## Results for point defects in crystals that contain thallium: density of states near the Fermi level, distance to the site's neighbours and change in volume per atom

Listed below are 8 point defects in crystals that contain thallium with their density of states near the Fermi level, distance to the site's neighbours and change in volume per atom. All values were calculated with PBEsol in VASP.

| crystal | crystal structure | defect | DOS within 0.4 eV of the Fermi level (states/eV per atom) | mean distance to neighbours (Å) | change in volume (%) |
|---|---|---|---|---|---|
| Tl2BiSb | P4/mmm | Se-doped, cell of 32 atoms | 0.5 | 3.3976 | -1.19 |
| NaTl | Fd-3m | 25% In | 0.3 | 3.2136 | -1.78 |
| MgTl | CsCl type | 12.5% Sn | 0.4 | 3.1480 | -0.69 |
| LiTlGe | P6_3mc | 25% Sn | 0.3 | 3.0554 | 0.30 |
| TlCu2Te2 | I4/mmm | Ag-doped, cell of 25 atoms | 0.4 | 2.7831 | 1.32 |
| TlMo6Se8 | R-3 | S-doped, cell of 30 atoms | 0.5 | 2.3737 | -0.66 |
| TlNi2S2 | I4/mmm | Fe-doped, cell of 25 atoms | 0.9 | 2.1899 | 0.21 |
| AlTlNi6N2 | P4/mmm | 16.7% Zn | 0.6 | 2.0337 | 6.51 |

The largest change in volume per atom in the table is found for AlTlNi6N2 with 16.7% Zn (6.51 %), and the smallest for NaTl with 25% In (-1.78 %). The change in volume per atom and the distance to the site's neighbours broadly run in opposite directions: the crystals with a larger change in volume per atom mostly have a smaller distance to the site's neighbours.

Against this tendency, LiTlGe with 25% Sn has a larger change in volume per atom than S-doped TlMo6Se8 (0.30 % against -0.66 %) and still a larger distance to the site's neighbours (3.0554 Å against 2.3737 Å). Ag-doped TlCu2Te2 and Fe-doped TlNi2S2 also depart from the tendency. Of the two, the larger change in volume per atom belongs to Ag-doped TlCu2Te2 (1.32 % versus 0.21 %), whereas the distance to the site's neighbours of Ag-doped TlCu2Te2, 2.7831 Å, is larger than the 2.1899 Å of Fe-doped TlNi2S2.